## Table of films that contain boron with density of states near the Fermi level, work function and net spin moment per atom

The table holds 8 films that contain boron. It lists their density of states near the Fermi level, work function and net spin moment per atom. The unnamed code was used to compute these with PBEsol.

| crystal | crystal structure | film | DOS within 0.2 eV of the Fermi level (states/eV per atom) | work function (eV) | net moment per atom (μB) |
|---|---|---|---|---|---|
| Fe2B(100) | I4/mcm | 10.0 Å | 0.86 | 3.752 | 1.2 |
| Fe2MoB4(001) | Immm | 6.2 Å | 0.58 | 4.662 | 0.5 |
| Fe2Ni3PdB3(010) | – | 8 Å, Pd at the surface | 0.69 | 4.532 | 0.4 |
| FeNiB2(010) | Amm2 | 7.1 Å | 0.59 | 4.821 | 0.3 |
| Mn5Fe3Ru2B10(100) | – | 7 Å, Ru at the surface | 0.47 | 4.979 | 0.8 |
| FeOsMoB4(001) | – | 12 Å, Os at the surface | 0.48 | 5.305 | 0.1 |
| CrB(001) | Cmcm | 10.1 Å | 0.73 | 4.810 | 0.2 |
| FeNi3B4(010) | Amm2 | 5.7 Å | 0.50 | 4.997 | 0.1 |

The highest density of states near the Fermi level belongs to Fe2B(100), with 0.86 states/eV per atom. The lowest belongs to Mn5Fe3Ru2B10(100), with 0.47 states/eV per atom. Crystals with a higher density of states near the Fermi level mostly have a smaller work function. This is a tendency, not a strict rule. FeNiB2(010) and Fe2MoB4(001) go against this tendency. FeNiB2(010) has the higher density of states near the Fermi level, 0.59 states/eV per atom against 0.58 states/eV per atom. Yet its work function is larger, 4.821 eV against 4.662 eV.